Crystals that contain tellurium and their computed minimum optical phonon frequency, density and bulk modulus

The values of minimum optical phonon frequency, density and bulk modulus below were calculated, not measured. They cover 12 crystals that contain tellurium and were obtained with LDA in CP2K.

\begin{tabular}{lrrr}
\hline
crystal & min. optical phonon at Γ (cm⁻¹) & density (g/cm³) & bulk modulus (GPa) \\
\hline
ZrGeTe (P4/nmm) & 93.47 & 7.7 & 99 \\
CsLaTe2 (R-3m) & 56.90 & 5.4 & 31 \\
ZnGeTe2 (R-3m) & 44.49 & 6.9 & 63 \\
Bi2Sb4Te3Se6 (C2/m) & 42.93 & 7.0 & 46 \\
Bi2Sb2Te5S (Cm) & 36.65 & 7.2 & 39 \\
MnBi2Te2Se2 (R-3m) & 36.05 & 7.7 & 48 \\
MoTeSe (P-6m2) & 26.91 & 7.6 & 49 \\
Cs2HgSnTe4 (I-42m) & 25.98 & 6.2 & 21 \\
Ga4TeSe2S (R3m) & 20.71 & 5.1 & 32 \\
In4TeSe2S (P3m1) & 17.98 & 5.6 & 30 \\
CdSnTeSe (P4/mmm) & -37.27 & 7.0 & 60 \\
Al2Ge2Te5 (P-3m1) & -46.18 & 5.9 & 40 \\
\hline
\end{tabular}

The bulk modulus and the density tend to rise together. The tendency does not hold for ZnGeTe2 and Bi2Sb2Te5S. ZnGeTe2 has a higher bulk modulus (63 GPa vs. 39 GPa). Its density is nonetheless lower (6.9 g/cm³ vs. 7.2 g/cm³). Averaged over the 3 crystals that contain germanium, the bulk modulus is 67 GPa. The remaining crystals give 40 GPa. For the bulk modulus, Cs2HgSnTe4 marks the low end of the table and ZrGeTe the high end. Calculations with LDA usually underestimate volumes slightly. As a result, they overestimate densities slightly. Negative frequencies in the phonon table stand for imaginary frequencies. An imaginary frequency means the structure is not stable in this form.